Computed maximum zone-centre phonon frequency without LO shift, volume per atom and density of selected crystals of three elements

Listed below are the maximum zone-centre phonon frequency without LO shift, volume per atom and density of 16 crystals of three elements. All values were calculated at the PET-OMat-S level, with UPET 0.3.1 used throughout.

| crystal | structure | max. phonon at Γ, no LO shift (cm⁻¹) | volume per atom (Å³) | density (g/cm³) |
|---|---|---|---|---|
| Zn2NiH4 | Cmmm | 1886 | 8.211 | 5.590 |
| PdW2B2 | Immm | 797 | 11.506 | 14.309 |
| Al5W2N7 | P-6m2 | 717 | 9.384 | 7.592 |
| TiMo2N3 | P-6m2 | 571 | 9.981 | 7.814 |
| TiV2C | Cmcm | 536 | 11.620 | 5.779 |
| RuBiO3 | R3c | 527 | 12.359 | 9.622 |
| Li6Si2B | P-62m | 472 | 13.115 | 1.528 |
| Ni4PtSi10 | Immm | 427 | 13.942 | 5.643 |
| Al2PdSi2 | P-3m1 | 424 | 17.357 | 4.144 |
| Al5SbP4 | I-4 | 416 | 22.418 | 2.819 |
| ZrNb3Si4 | Pmmm | 389 | 16.547 | 6.050 |
| Si3Ge5Sn2 | R3m | 380 | 24.984 | 4.552 |
| Ni4PtGe3 | Pm | 295 | 13.292 | 10.115 |
| Ga3InSb4 | Amm2 | 200 | 31.661 | 5.317 |
| Ta2ZnSn | Pmmm | 196 | 18.164 | 12.478 |
| Pb4Se3S | P4/mmm | 169 | 29.308 | 7.775 |

The maximum zone-centre phonon frequency without LO shift and the volume per atom are found to change in opposite directions in most cases. A departure from this tendency is seen for Al2PdSi2 and Ni4PtGe3. Although the maximum zone-centre phonon frequency without LO shift of Al2PdSi2 (424 cm⁻¹) is higher than that of Ni4PtGe3 (295 cm⁻¹), its volume per atom is larger, at 17.357 Å³ against 13.292 Å³. Among the crystals listed, the maximum zone-centre phonon frequency without LO shift is highest for Zn2NiH4, at 1886 cm⁻¹, and lowest for Pb4Se3S, at 169 cm⁻¹. For the 3 entries that contain nickel, the maximum zone-centre phonon frequency without LO shift averages 869 cm⁻¹. The remaining entries average 446 cm⁻¹.